This table contains 9 crystals of space group R3m with their density and formation energy, calculated with PBEsol in VASP. The mean atomic mass is not a calculated result. It follows from the chemical formula.

\begin{tabular}{lrrr}
\hline
crystal & density (g/cm³) & formation energy (eV/atom) & mean atomic mass (u) \\
\hline
HgSbAs & 8.440 & 0.0728 & 132 \\
Hg2SnPb2S5 & 7.890 & -0.3227 & 109 \\
GePb4C5 & 9.332 & 1.1173 & 96 \\
GaSbTe2S & 6.360 & -0.0457 & 96 \\
Ga3In2As5 & 5.423 & -0.2382 & 81 \\
CaZnAsBr & 3.265 & -0.5880 & 65 \\
Ga2CdO4 & 6.279 & -1.6623 & 45 \\
ScSbO3 & 4.902 & -2.4685 & 43 \\
MgSc3ZnAlO8 & 3.997 & -3.0866 & 27 \\
\hline
\end{tabular}

Crystals with a higher formation energy tend to have a higher mean atomic mass. GePb4C5 departs from the tendency relative to Hg2SnPb2S5: formation energy 1.1173 eV/atom against −0.3227 eV/atom, mean atomic mass 96 u against 109 u. Its mean atomic mass is thus lower although its formation energy is higher. Of all entries, GePb4C5 has the highest formation energy, at 1.1173 eV/atom, and MgSc3ZnAlO8 the lowest, at −3.0866 eV/atom.